**Silicon vacancies in crystals that contain carbon: maximum shift of a host atom and density of states near the Fermi level**

The table below lists the maximum shift of a host atom and density of states near the Fermi level of 16 silicon vacancies in crystals that contain carbon, calculated with r2SCAN in VASP.

```
crystal	crystal structure	defect	max. shift of a host atom (Å)	DOS within 0.4 eV of the Fermi level (states/eV per atom)
Si4GeC3	P-43m	Si vacancy, cell of 31 atoms	1.7	0.108
Si5GeC4	Cm	Si vacancy (site 4 of 5), cell of 29 atoms	0.9	0.087
Si4Ge2SnC3	P3m1	Si vacancy (site 3 of 4), cell of 29 atoms	0.8	0.237
Si11C	Cm	Si vacancy (site 2 of 11), cell of 35 atoms	0.6	0.115
Si2GeSnC2	I-4m2	Si vacancy, cell of 29 atoms	0.5	0.161
Si4SnC	Imm2	Si vacancy (site 2 of 4), cell of 29 atoms	0.5	0.067
Si5C	P-6m2	Si vacancy (site 4 of 5), cell of 35 atoms	0.4	0.174
NbSiC2	R3m	Si vacancy, cell of 27 atoms	0.4	0.289
Si3C	R-3m	Si vacancy (next to 4 Si), cell of 31 atoms	0.4	0.136
NbSi3C4	P3m1	Si vacancy (site 1 of 3), cell of 31 atoms	0.3	0.282
SiC	Imm2	Si vacancy (site 3 of 3), cell of 29 atoms	0.3	0.141
WSi4C5	R3m	Si vacancy (site 2 of 4), cell of 39 atoms	0.3	0.220
NbSi2C3	P3m1	Si vacancy (site 2 of 2), cell of 23 atoms	0.2	0.240
TaSi4C5	P3m1	Si vacancy (site 2 of 4), cell of 39 atoms	0.2	0.224
Ta3NbSiC3	Immm	Si vacancy, cell of 31 atoms	0.2	0.373
WMoSiC	P3m1	Si vacancy, cell of 35 atoms	0.1	0.465
```

Of the crystals in the table, the Si vacancy in WMoSiC had the highest density of states near the Fermi level (0.465 states/eV per atom) and the Si vacancy in Si4SnC the lowest density of states near the Fermi level (0.067 states/eV per atom). On the whole, the maximum shift of a host atom tended to be smaller where the density of states near the Fermi level was higher. The Si vacancy in Si4Ge2SnC3 and the Si vacancy in Si3C went against the tendency. The density of states near the Fermi level was higher for the Si vacancy in Si4Ge2SnC3 (0.237 states/eV per atom) than for the Si vacancy in Si3C (0.136 states/eV per atom), while the maximum shift of a host atom of the Si vacancy in Si4Ge2SnC3 (0.8 Å) was larger than that of the Si vacancy in Si3C (0.4 Å). We split the table into the 4 crystals that contain niobium and the rest. Their mean densities of states near the Fermi level were 0.296 states/eV per atom and 0.178 states/eV per atom.